For 12 crystals of space group P-6m2 we calculated the c-axis product of resistivity and mean free path and maximum zone-centre phonon frequency without LO shift with PBEsol, using the unnamed code, and the results are collected in the table below.

| crystal | c-axis product of resistivity and mean free path (×10⁻¹⁶ Ω m²) | max. phonon at Γ, no LO shift (cm⁻¹) |
|---|---|---|
| VRuN2 | 6.496 | 626 |
| NbRuN2 | 7.103 | 557 |
| In2Ni3Sn | 7.184 | 253 |
| Mo2AsP | 8.949 | 425 |
| Mo2SiC | 10.737 | 609 |
| TiNbCu2 | 11.135 | 248 |
| In2Ni3Ag | 11.197 | 265 |
| ZrWSi2 | 12.151 | 458 |
| TiNb2CN2 | 12.331 | 672 |
| InCuPd2 | 12.438 | 238 |
| SrAlGe | 24.577 | 356 |
| TaNb2CN2 | 45.206 | 675 |

Across the table, the maximum zone-centre phonon frequency without LO shift ranges from 238 cm⁻¹ for InCuPd2 to 675 cm⁻¹ for TaNb2CN2. No consistent trend links the maximum zone-centre phonon frequency without LO shift to the c-axis product of resistivity and mean free path in these data. For the 4 crystals that contain nitrogen, the mean maximum zone-centre phonon frequency without LO shift comes to 632 cm⁻¹, and for the rest it comes to 356 cm⁻¹.